# Calculated band gaps of crystals of space group P6_3/mmc

We calculated the band gaps of 6 crystals of space group P6_3/mmc with HSE03, using VASP 6.6.1, and the results are listed below. All structures used here were first relaxed with PBE+D3(BJ). The mean atomic mass in the table is not a calculated result. It follows directly from the formula.

| crystal | mean atomic mass (u) | band gap (eV) |
|---|---|---|
| MoSe2 | 84.63 | 1.1 |
| SbTe | 124.68 | 0.0 |
| WS2 | 82.65 | 1.3 |
| WSe2 | 113.93 | 1.2 |
| NbS2 | 52.34 | 0.0 |
| MoS2 | 53.36 | 1.2 |

In this table there is no clear relation between mean atomic mass and band gap.